## Calculated formation energy, volume per atom and density for crystals of space group Pm-3n

The table gives formation energy, volume per atom and density of 14 crystals of space group Pm-3n. These are calculated values, obtained with SevenNet-l3i5 in SevenNet. Mean atomic mass is included for reference. It is derived from the formula alone.

<table>
<tr><th>crystal</th><th>formation energy (eV/atom)</th><th>mean atomic mass (u)</th><th>volume per atom (Å³)</th><th>density (g/cm³)</th></tr>
<tr><td>Ti3Pt</td><td>-0.69</td><td>84.7</td><td>16.04</td><td>8.764</td></tr>
<tr><td>Ti3Sb</td><td>-0.46</td><td>66.3</td><td>17.77</td><td>6.199</td></tr>
<tr><td>V3Pt</td><td>-0.43</td><td>87.0</td><td>13.96</td><td>10.347</td></tr>
<tr><td>V3Ge</td><td>-0.34</td><td>56.4</td><td>13.53</td><td>6.916</td></tr>
<tr><td>GaMo3</td><td>-0.20</td><td>89.4</td><td>15.41</td><td>9.632</td></tr>
<tr><td>Nb3Al</td><td>-0.20</td><td>76.4</td><td>17.70</td><td>7.169</td></tr>
<tr><td>V3Ga</td><td>-0.17</td><td>55.6</td><td>13.71</td><td>6.740</td></tr>
<tr><td>Nb3Ga</td><td>-0.17</td><td>87.1</td><td>17.56</td><td>8.238</td></tr>
<tr><td>Mn3Ga</td><td>-0.14</td><td>58.6</td><td>11.73</td><td>8.298</td></tr>
<tr><td>V3Al</td><td>-0.14</td><td>45.0</td><td>13.89</td><td>5.372</td></tr>
<tr><td>Cr3Ga</td><td>-0.11</td><td>56.4</td><td>12.14</td><td>7.721</td></tr>
<tr><td>Ta3Sb</td><td>-0.11</td><td>166.2</td><td>18.64</td><td>14.802</td></tr>
<tr><td>Nb3In</td><td>0.01</td><td>98.4</td><td>19.04</td><td>8.582</td></tr>
<tr><td>GaW3</td><td>0.08</td><td>155.3</td><td>15.86</td><td>16.262</td></tr>
</table>

In most cases, a higher mean atomic mass goes with a larger volume per atom. An exception: GaMo3 has a higher mean atomic mass than Ti3Sb (89.4 u, 66.3 u), but a smaller volume per atom (15.41 Å³, 17.77 Å³). Moving down the group in Nb3Al 17.70 Å³, Nb3Ga 17.56 Å³, Nb3In 19.04 Å³, the volume per atom shows no steady trend.